### The formation energy, density and mean nearest-neighbour distance of crystals that contain aluminium

I used MACE 0.3.16 with MACE-MPA-0 to calculate the formation energy, density and mean nearest-neighbour distance for 14 crystals that contain aluminium. The table gives the values I obtained.

```
crystal              formation energy (eV/atom)  density (g/cm³)  mean nearest-neighbour distance (Å)
YAl2 (cubic Laves)                        -0.53            3.882                               2.9456
ScAl2 (cubic Laves)                       -0.49            2.994                               2.8413
Al2Ga3Bi2Sb3 (R3m)                        -0.08            5.573                               2.7046
TiAl2Co3 (Pmma)                           -0.57            6.358                               2.5002
Al8Ga2Sb5AsP4 (C2)                        -0.30            3.840                               2.4848
Al5SbAsP3 (P1)                            -0.49            3.107                               2.4142
AlGaAsP (R3m)                             -0.46            3.807                               2.4093
Ti2AlC (P6_3/mmc)                         -0.74            4.039                               2.2977
AlCuS2 (I-42d)                            -0.82            3.410                               2.2931
Al3As2N (P3m1)                            -0.48            3.657                               2.1904
AlGaPN (Pmc2_1)                           -0.61            3.809                               2.0544
LuAlO3 (Cm)                               -3.31            6.942                               1.9319
Al5Ga3N8 (P-4)                            -1.11            4.294                               1.9140
Al3GaO6 (Pm)                              -2.75            4.228                               1.8948
```

The mean nearest-neighbour distance ranges from 1.8948 Å for Al3GaO6 to 2.9456 Å for YAl2. In general I found that a higher formation energy goes together with a larger mean nearest-neighbour distance, but not in every case.

I noticed at least one case that does not fit. With -0.30 eV/atom, the formation energy of Al8Ga2Sb5AsP4 is higher than the -0.53 eV/atom of YAl2, but the mean nearest-neighbour distance of Al8Ga2Sb5AsP4 is smaller, at 2.4848 Å against 2.9456 Å. Al3As2N is another exception: its formation energy is higher than that of TiAl2Co3 (-0.48 eV/atom against -0.57 eV/atom), but its mean nearest-neighbour distance is smaller (2.1904 Å against 2.5002 Å).